Below you will find 10 tin-doped crystals. Their substitution energy and change in volume per atom were computed with MACE-MPA-0 in MACE.

| crystal | crystal structure | defect | substitution energy (eV) | change in volume (%) |
|---|---|---|---|---|
| AlGaB4N6 | Cm | Sn-doped, cell of 72 atoms | 6.4 | 1.8 |
| Li3P | P6_3/mmc | Sn-doped, +2% biaxial strain in the (0001) plane, cell of 72 atoms | 2.0 | 0.6 |
| AlCo | CsCl type | Sn-doped, cell of 32 atoms | 1.8 | 1.9 |
| Al3As2P | Imm2 | Sn-doped, cell of 30 atoms | 1.1 | 0.8 |
| Al2Ru | P4/mmm | Sn-doped, cell of 24 atoms | 1.0 | 1.8 |
| TiNbAl2Ru4 | R-3m | Sn-doped, cell of 32 atoms | 0.9 | 0.9 |
| Al3Ga3Sb5P | P3m1 | Sn-doped, cell of 36 atoms | 0.7 | 1.0 |
| Ga4GeSb2Se | I-42m | Sn-doped, cell of 40 atoms | 0.5 | 0.0 |
| Al2In3N5 | R3m | Sn-doped, cell of 40 atoms | -0.4 | 0.0 |
| Cu3SbSe4 | I-42m | Sn-doped, cell of 32 atoms | -0.8 | -0.5 |

- Sn-doped AlGaB4N6 comes out on top in substitution energy, at 6.4 eV, while Sn-doped Cu3SbSe4 sits at the bottom with -0.8 eV.
- If you compare pairs of crystals, the one with the higher substitution energy mostly also has the larger change in volume per atom.
- Not every pair follows this. For Sn-doped Li3P the substitution energy is 2.0 eV and the change in volume per atom is 0.6 %. For Sn-doped Al2Ru they are 1.0 eV and 1.8 %. So the higher substitution energy here comes with the smaller change in volume per atom.
- Likewise, Sn-doped Al3As2P and Sn-doped Al3Ga3Sb5P do not follow the pattern. Although the substitution energy of Sn-doped Al3As2P (1.1 eV) is higher than that of Sn-doped Al3Ga3Sb5P (0.7 eV), the change in volume per atom of Sn-doped Al3As2P (0.8 %) is smaller than that of Sn-doped Al3Ga3Sb5P (1.0 %).
- Averaged over the 3 crystals that contain gallium, the substitution energy is 2.5 eV, compared with 0.8 eV for the rest.

The defects are neutral, and their energies are for atoms exchanged with the pure elements.